# Table of effective hole mass, band gap, density and formation energy for crystals of four elements

We list 9 crystals of four elements in the table below. Each row shows the effective hole mass, band gap, density and formation energy of one crystal. These values were computed with PBEsol in VASP.

```json
[
  {"crystal": "Zn2BeHgTe4 (Pm)", "hole mass (mₑ)": 0.2, "band gap (eV)": 0.815, "density (g/cm³)": 6.33, "formation energy (eV/atom)": -0.28},
  {"crystal": "Ti3SnPb2O9 (P4/mmm)", "hole mass (mₑ)": 0.4, "band gap (eV)": 1.250, "density (g/cm³)": 7.57, "formation energy (eV/atom)": -2.37},
  {"crystal": "Ti2GeSnO8 (Pmmm)", "hole mass (mₑ)": 1.6, "band gap (eV)": 1.340, "density (g/cm³)": 5.41, "formation energy (eV/atom)": -2.43},
  {"crystal": "Sc2AlInN4 (C2)", "hole mass (mₑ)": 0.4, "band gap (eV)": 1.537, "density (g/cm³)": 5.48, "formation energy (eV/atom)": -1.24},
  {"crystal": "La2MgTiO6 (P4/mmm)", "hole mass (mₑ)": 0.9, "band gap (eV)": 1.817, "density (g/cm³)": 6.27, "formation energy (eV/atom)": -3.29},
  {"crystal": "La2MnCdO6 (R-3)", "hole mass (mₑ)": 2.8, "band gap (eV)": 1.834, "density (g/cm³)": 7.06, "formation energy (eV/atom)": -2.57},
  {"crystal": "BaZrSi2O7 (Imma)", "hole mass (mₑ)": 1.1, "band gap (eV)": 2.118, "density (g/cm³)": 5.58, "formation energy (eV/atom)": -2.81},
  {"crystal": "Sr2ZrTiO6 (P4/m)", "hole mass (mₑ)": 1.2, "band gap (eV)": 2.331, "density (g/cm³)": 5.31, "formation energy (eV/atom)": -3.32},
  {"crystal": "TiSnPb2O6 (Imm2)", "hole mass (mₑ)": 0.6, "band gap (eV)": 2.561, "density (g/cm³)": 8.62, "formation energy (eV/atom)": -1.95}
]
```

Among these crystals, the effective hole mass is largest for La2MnCdO6 (2.8 mₑ). It is smallest for Zn2BeHgTe4 (0.2 mₑ). As a rule, a larger effective hole mass goes with a lower formation energy in this table. Ti2GeSnO8 and La2MgTiO6 form an exception. Ti2GeSnO8 has the larger effective hole mass of the two, with 1.6 mₑ against 0.9 mₑ. Its formation energy, however, is higher, with -2.43 eV/atom against -3.29 eV/atom.